Computed volume per atom, elastic constant C12 and longitudinal speed of sound for crystals that contain lithium

We calculated the volume per atom, elastic constant C12 and longitudinal speed of sound of 6 crystals that contain lithium with PBE, running the calculations in Quantum ESPRESSO. The table gathers the results.

| crystal | volume per atom (Å³) | C12 (GPa) | longitudinal speed of sound (km/s) |
|---|---|---|---|
| LiPt (CsCl type) | 12.82 | 91.4 | 3.635 |
| LiPd (CsCl type) | 13.37 | 62.6 | 4.037 |
| LiF (rock salt) | 8.36 | 46.1 | 7.111 |
| LiPb (CsCl type) | 22.86 | 24.8 | 2.510 |
| LiBF4 (P-43m) | 10.37 | 23.1 | 4.911 |
| LiInS (P4/mmm) | 22.31 | 12.4 | 3.732 |

Scanning the volume per atom column, you will find the largest value for LiPb, at 22.86 Å³, and the smallest for LiF, at 8.36 Å³. Sort the rows by longitudinal speed of sound and the volume per atom mostly drops as you go, so a higher longitudinal speed of sound usually means a smaller volume per atom. Not every pair follows this rule. LiPd has a higher longitudinal speed of sound than LiPt (4.037 km/s against 3.635 km/s), yet its volume per atom is larger: 13.37 Å³ against 12.82 Å³.